# Crystals that contain mercury: elastic constant C13, bulk modulus and mean nearest-neighbour distance

Below are 17 crystals that contain mercury with their elastic constant C13, bulk modulus and mean nearest-neighbour distance. Each value was computed in UPET at the PET-MAD-S 1.6+D3(BJ) level.

| crystal | structure | C13 (GPa) | bulk modulus (GPa) | mean nearest-neighbour distance (Å) |
|---|---|---|---|---|
| ZnHgBiI | P3m1 | 17 | 29.9 | 2.7309 |
| Hg4Te3Se | R3m | 30 | 42.3 | 2.7668 |
| CdHg4Te5 | R3m | 30 | 40.8 | 2.8248 |
| Zn2BeHg2Te5 | R3m | 30 | 46.7 | 2.6277 |
| ZnHgTeSe | R3m | 35 | 47.8 | 2.5914 |
| Zn2CdHgSe4 | R3m | 37 | 55.0 | 2.5094 |
| Zn2Cd3HgSe6 | P3m1 | 38 | 53.1 | 2.5452 |
| Hg5Se2S3 | R3m | 39 | 52.8 | 2.5859 |
| CdHgSeS | P3m1 | 40 | 53.6 | 2.5698 |
| ZnHgSeS | R3m | 44 | 58.8 | 2.4442 |
| MgZnHgS3 | P3m1 | 45 | 63.9 | 2.4062 |
| Zn2Hg2SeS3 | R3m | 45 | 62.6 | 2.4257 |
| Zn3HgS4 | P3m1 | 48 | 71.6 | 2.3457 |
| ZnHgS2 | P3m1 | 48 | 65.4 | 2.3787 |
| Hg2SeS | P-4m2 | 48 | 52.6 | 2.5913 |
| Zn2CdHgS4 | P3m1 | 49 | 66.2 | 2.3783 |
| Cd3Hg2SeS4 | I-4m2 | 54 | 58.3 | 2.5531 |

Top of the range in mean nearest-neighbour distance: CdHg4Te5, 2.8248 Å. Bottom: Zn3HgS4, 2.3457 Å. In most cases, where the mean nearest-neighbour distance is larger, the bulk modulus is lower. Hg4Te3Se goes against this. Its mean nearest-neighbour distance is larger than that of ZnHgBiI (2.7668 Å against 2.7309 Å). Yet its bulk modulus is higher (42.3 GPa against 29.9 GPa).